The table lists the energy above the bulk and layer spacing of 7 sheets that contain selenium, as calculated with PET-OMat-S+D3(BJ) in UPET 0.3.1.

| crystal | form | energy above the bulk (J/m²) | layer spacing (Å) |
|---|---|---|---|
| GaSe | 3 layers | 0.30 | 7.9297 |
| Mo3TeSeS4 | 3 layers | 0.54 | 6.3781 |
| Bi2Sb2Te3Se3 | 2 layers | 0.37 | 9.8824 |
| Y2Se3 | 3 layers | 0.33 | 9.4805 |
| SnSe2 | 3 layers | 0.40 | 6.0398 |
| SbSe2 | 4 layers | 0.53 | 4.8296 |
| Pt3Se5S | 3 layers | 0.73 | 4.9361 |

The highest energy above the bulk in the table is found for Pt3Se5S (0.73 J/m²), the lowest for GaSe (0.30 J/m²). Where the layer spacing is larger, the energy above the bulk is usually lower. An exception is Bi2Sb2Te3Se3: its layer spacing is larger than that of GaSe (9.8824 Å against 7.9297 Å), yet its energy above the bulk is higher (0.37 J/m² against 0.30 J/m²).